The table lists the ionisation energy, minimum direct gap and electron affinity of 12 single layers, calculated with PBE+SOC in GPAW. Crystal structures were taken from earlier PBEsol relaxations.

```
crystal,ionisation energy (eV),minimum direct gap (eV),electron affinity (eV)
ZnCdF4,8.653,3.96,4.7
CaHBr,6.770,4.21,2.6
CaHCl,6.385,3.90,2.5
CaHI,6.231,3.62,2.6
MoS2,5.856,1.71,4.1
Hf2SeS3,5.840,0.80,5.1
HfSn2Se6,5.828,0.56,5.7
VReS4,5.624,1.21,4.4
HfSeS,5.583,0.55,5.1
ZrSe2,5.337,0.92,5.1
MoSe2,5.199,1.45,3.7
MoTe2,4.735,1.04,3.7
```

ZnCdF4 has the highest ionisation energy (8.653 eV) and MoTe2 the lowest ionisation energy (4.735 eV). The minimum direct gap is usually larger where the ionisation energy is higher. Exceptions exist. One is Hf2SeS3, whose ionisation energy of 5.840 eV is higher than the 5.199 eV of MoSe2, while its minimum direct gap of 0.80 eV is smaller than the 1.45 eV of MoSe2. The 3 crystals that contain molybdenum have a mean ionisation energy of 5.263 eV, the others one of 6.250 eV.